### A table of crystals that contain sodium: effective hole mass and volume per atom

Here are 9 crystals that contain sodium, each with its effective hole mass and volume per atom as calculated using PBE+D3(BJ) in CP2K.

| crystal | structure | hole mass (mₑ) | volume per atom (Å³) |
|---|---|---|---|
| Na3SbO4 | I-43m | 2.15 | 13.54 |
| Na4MgTe2BrCl | I4mm | 0.51 | 26.05 |
| NaBCl4 | Cmcm | 2.61 | 23.30 |
| Rb3Na2Br5 | I4/mmm | 1.54 | 36.00 |
| Na2Te | antifluorite | 0.63 | 31.01 |
| KNa2SbBr6 | P4/m | 0.47 | 36.02 |
| NaLi2F3 | Immm | 2.33 | 9.68 |
| KNa2SbCl6 | P4/m | 0.49 | 30.81 |
| BaNa2S2 | P-3m1 | 0.90 | 26.88 |

- Of all the crystals here, KNa2SbBr6 has the largest volume per atom, at 36.02 Å³, and NaLi2F3 the smallest volume per atom, at 9.68 Å³.
- A larger effective hole mass tends to go with a smaller volume per atom in this table.
- The trend is not without exceptions. The effective hole mass of Rb3Na2Br5 is larger than that of Na4MgTe2BrCl, 1.54 mₑ compared with 0.51 mₑ, but the volume per atom of Rb3Na2Br5 is larger: 36.00 Å³ against 26.05 Å³.
- Among the 3 crystals that contain bromine, the mean volume per atom comes to 32.69 Å³, whereas the other crystals average 22.54 Å³.